### Data set of crystals of space group Imm2 with band gaps

Listed below are the band gaps of 13 crystals of space group Imm2, as calculated with PW91 in SIESTA. These calculations start from structures that had already been relaxed with PBE. The mean atomic mass is not a result of the calculations. It follows directly from the chemical formula.

\begin{tabular}{lrr}
\hline
crystal & band gap (eV) & mean atomic mass (u) \\
\hline
CuAuSn2 & 0.000 & 124.48 \\
CaHfAl2O6 & 4.147 & 36.85 \\
SrHfAl2O6 & 4.053 & 41.61 \\
Si2PbC3 & 0.742 & 49.90 \\
RuOs3 & 0.000 & 167.94 \\
Zn2CdO3 & 0.263 & 48.53 \\
Ru3Os & 0.000 & 123.36 \\
Zn2SnO3 & 0.434 & 49.58 \\
Al2In3Sb3As2 & 0.000 & 91.35 \\
BaHfAl2O6 & 3.871 & 46.58 \\
Sc3AlGaN5 & 0.851 & 30.16 \\
VNiPt & 0.000 & 101.57 \\
Zn2CuO3 & 0.000 & 40.38 \\
\hline
\end{tabular}

The band gap decreases steadily down the group: CaHfAl2O6 4.147 eV, SrHfAl2O6 4.053 eV, BaHfAl2O6 3.871 eV. As a tendency, mean atomic mass drops as band gap grows. Entries with a larger band gap generally show a lower mean atomic mass. For Si2PbC3 and Zn2CuO3 the tendency is reversed: band gap 0.742 eV against 0.000 eV, mean atomic mass 49.90 u against 40.38 u, so Si2PbC3 has the larger band gap but the higher mean atomic mass.